Listed here are 13 films with (11-20) faces that contain sulfur together with their mean nearest-neighbour distance and surface energy, which were obtained from MACE-MPA-0 calculations in MACE 0.3.16.

```
crystal,crystal structure,film,mean nearest-neighbour distance (Å),surface energy (J/m²)
LiNbS2(11-20),P6_3/mmc,5.0 Å,2.4228,1.127
Sc3S2(11-20),R-3m,3.6 Å,2.5110,1.032
TaSnS2(11-20),P6_3/mmc,6.6 Å,2.5024,1.016
Al2CS(11-20),R3m,5.1 Å,1.9065,0.743
NiS(11-20),R3m,4.7 Å,2.1721,0.624
LaYS3(11-20),P3m1,9.0 Å,2.6869,0.553
CrAgS2(11-20),R3m,5.3 Å,2.3164,0.503
NaCrS2(11-20),P-3m1,3.5 Å,2.4099,0.461
LiMnS2(11-20),R-3m,3.5 Å,2.2721,0.336
Be4CdSe2S3(11-20),R3m,3.6 Å,2.0981,0.279
Zn5TeSe2S2(11-20),R3m,6.0 Å,2.3887,0.272
MgBeHgS3(11-20),P3m1,7.7 Å,2.2587,0.184
CdPbTeS(11-20),R3m,6.3 Å,2.6925,0.156
```

At the upper end of the range of surface energy lies LiNbS2(11-20) with 1.127 J/m², and at the lower end CdPbTeS(11-20) with 0.156 J/m². Here the surface energy and the mean nearest-neighbour distance appear to be largely unrelated.